# Volume per atom, density and formation energy calculated for crystals that contain germanium

Calculations with PBEsol, run in Quantum ESPRESSO, gave the volume per atom, density and formation energy of 14 crystals that contain germanium, which are listed in the table. The mean atomic mass in the table was not a result of the calculations but followed from the formula of each crystal.

<table>
<tr><th>crystal</th><th>structure</th><th>mean atomic mass (u)</th><th>volume per atom (Å³)</th><th>density (g/cm³)</th><th>formation energy (eV/atom)</th></tr>
<tr><td>GeS2</td><td>I-42d</td><td>45.6</td><td>23.44</td><td>3.2</td><td>-0.34</td></tr>
<tr><td>Si5Ge9</td><td>R3m</td><td>56.7</td><td>21.67</td><td>4.3</td><td>0.02</td></tr>
<tr><td>MgZnGeO3</td><td>P3m1</td><td>35.1</td><td>13.06</td><td>4.5</td><td>-1.57</td></tr>
<tr><td>Ge2SiN4</td><td>P2_1/m</td><td>32.8</td><td>11.72</td><td>4.6</td><td>-0.54</td></tr>
<tr><td>ZnCu2GeSe2S2</td><td>C2</td><td>60.9</td><td>19.67</td><td>5.1</td><td>-0.41</td></tr>
<tr><td>Si3Ge3N8</td><td>Imm2</td><td>29.6</td><td>9.11</td><td>5.4</td><td>-0.63</td></tr>
<tr><td>CdCu2GeSe4</td><td>I-4</td><td>78.5</td><td>22.69</td><td>5.7</td><td>-0.30</td></tr>
<tr><td>Zn2GeSnO6</td><td>C2/m</td><td>41.8</td><td>11.45</td><td>6.1</td><td>-1.60</td></tr>
<tr><td>GeO2</td><td>Pbcn</td><td>34.9</td><td>9.25</td><td>6.3</td><td>-1.73</td></tr>
<tr><td>ZrHf2GeO8</td><td>Cmmm</td><td>54.1</td><td>11.72</td><td>7.7</td><td>-3.05</td></tr>
<tr><td>HfTiGe2</td><td>Cmmm</td><td>92.9</td><td>16.91</td><td>9.1</td><td>-0.53</td></tr>
<tr><td>W2MoSi3Ge3</td><td>I4mm</td><td>85.1</td><td>14.08</td><td>10.0</td><td>-0.28</td></tr>
<tr><td>Hf2SiGe</td><td>Pmmm</td><td>114.4</td><td>17.68</td><td>10.7</td><td>-0.53</td></tr>
<tr><td>Pt2Ru2Si3Ge</td><td>Pm</td><td>93.6</td><td>14.27</td><td>10.9</td><td>-0.65</td></tr>
</table>

Of the crystals in the table, Si5Ge9 had the highest formation energy, at 0.02 eV/atom, and ZrHf2GeO8 the lowest formation energy, at -3.05 eV/atom. A higher formation energy tended to go with a larger volume per atom in this set.

The tendency did not hold for Si3Ge3N8 and ZrHf2GeO8. Although the formation energy of Si3Ge3N8 was higher (-0.63 eV/atom, compared with -3.05 eV/atom), its volume per atom came out smaller (9.11 Å³, compared with 11.72 Å³). Another exception was found for W2MoSi3Ge3 and ZnCu2GeSe2S2. Although the formation energy of W2MoSi3Ge3 was higher (-0.28 eV/atom, compared with -0.41 eV/atom for ZnCu2GeSe2S2), its volume per atom of 14.08 Å³ was smaller than the 19.67 Å³ of ZnCu2GeSe2S2. Ge2SiN4 and Hf2SiGe had nearly the same formation energy (-0.54 eV/atom and -0.53 eV/atom) but a clearly different volume per atom: 11.72 Å³ against 17.68 Å³.